## Work function and maximum atomic spin moment of films with (001) faces

The table below lists work function and maximum atomic spin moment for 12 films with (001) faces. All values were calculated with PBEsol in VASP.

| crystal | crystal structure | film | work function (eV) | max. spin moment of an atom (μB) |
|---|---|---|---|---|
| MnTe2(001) | Pa-3 | 12.6 Å | 4.5 | 3.190 |
| V8Ni5Pd5(001) | – | 7 Å, Ni at the surface | 4.3 | 0.941 |
| NiCu(001) | C2/m | 11.5 Å | 4.5 | 0.257 |
| Co2Ni2PtRu(001) | – | 10 Å, Ru at the surface | 5.0 | 1.723 |
| SrCaVO4(001) | – | 13 Å, Ca at the surface | 2.6 | 0.675 |
| CoO(001) | rock salt | 4.2 Å | 4.6 | 2.493 |
| YCrO4(001) | I4_1/a | 8.4 Å | 4.9 | 1.271 |
| Al2NiPt3(001) | – | 7 Å, Ni at the surface | 5.1 | 0.186 |
| HfVO4(001) | P2_1 | 5.0 Å | 3.0 | 0.950 |
| EuS(001) | rock salt | 5.7 Å | 2.4 | 6.597 |
| Co(001) | – | 9 Å, Co at the surface | 4.8 | 1.826 |
| FeCo2(001) | Cmcm | 10.2 Å | 5.1 | 2.668 |

The maximum atomic spin moment ranges from 0.186 μB for Al2NiPt3(001) to 6.597 μB for EuS(001). Here the work function and the maximum atomic spin moment appear largely unrelated.